### Films with (010) faces compared by density of states near the Fermi level and work function

We calculate the density of states near the Fermi level and work function of 6 films with (010) faces. We use PBE+D3(BJ) and run the calculations in CP2K. The table below shows the results. All structures are first relaxed with PBEsol. Only then do we compute the values.

```
crystal         crystal structure    film  DOS within 0.2 eV of the Fermi level (states/eV per atom)  work function (eV)
AlBPN(010)                     Cm   4.6 Å                                                       0.30               4.319
CuAsS(010)                   Pnma   7.5 Å                                                       0.31               5.027
Al3Cu2(010)                  C2/m  17.5 Å                                                       0.34               4.152
AgAu(010)                    Pmmn   6.1 Å                                                       0.35               4.686
Al5Cu3Ag2(010)               C2/m   6.2 Å                                                       0.37               4.594
CuAuSn2(010)                 Imm2   5.2 Å                                                       0.62               4.405
```

At the top of the work function scale stands CuAsS(010), with 5.027 eV. At the bottom stands Al3Cu2(010), with 4.152 eV. We find no clear link between the work function and the density of states near the Fermi level in these crystals. The 3 crystals that contain aluminium have a mean work function of 4.355 eV. The others have a mean of 4.706 eV.